For 13 films that contain oxygen we have calculated the band gap, electron affinity and ionisation energy with PBE, and the runs were done in SIESTA 5.4.2. The results are tabulated below. Before these calculations, all structures were relaxed with PBEsol.

```
crystal         crystal structure    film  band gap (eV)  electron affinity (eV)  ionisation energy (eV)
WSiO4(110)                 I4_1md   6.5 Å           0.31                   4.411                   4.723
MgCuO2(100)                Pmn2_1   6.6 Å           0.45                   5.142                   5.591
CaMgO2(10-10)                R-3m   3.7 Å           2.81                   1.169                   3.978
AlInO3(11-20)                 R3c   5.2 Å           1.68                   4.714                   6.392
Y2O3(0001)                   R-3c  14.9 Å           2.89                   0.388                   3.275
WO3(100)                   P4/ncc   7.9 Å           1.62                   6.730                   8.349
Sc2O3(100)                   C2/m  10.8 Å           3.44                   2.307                   5.749
TiGeO4(001)               P-42_1m   5.9 Å           2.80                   4.922                   7.720
Ba2LaNbO6(010)               C2/m  12.1 Å           2.95                   1.748                   4.702
HfGeO4(100)                 I-4m2   5.7 Å           2.55                   3.725                   6.270
MgO(110)                rock salt   8.9 Å           2.11                   2.252                   4.359
Mg2ZnO3(10-10)              P-3m1   5.2 Å           1.42                   4.115                   5.533
TaNbO5(100)                Pmn2_1   9.6 Å           2.03                   3.980                   6.006
```

Taken across the table, the crystals with the higher ionisation energy mostly show the larger electron affinity too. It does not hold for Sc2O3(100) against WSiO4(110): ionisation energy 5.749 eV against 4.723 eV, but electron affinity 2.307 eV against 4.411 eV, so the electron affinity of Sc2O3(100) is smaller. The highest ionisation energy in the table belongs to WO3(100) (8.349 eV), and the lowest to Y2O3(0001) (3.275 eV).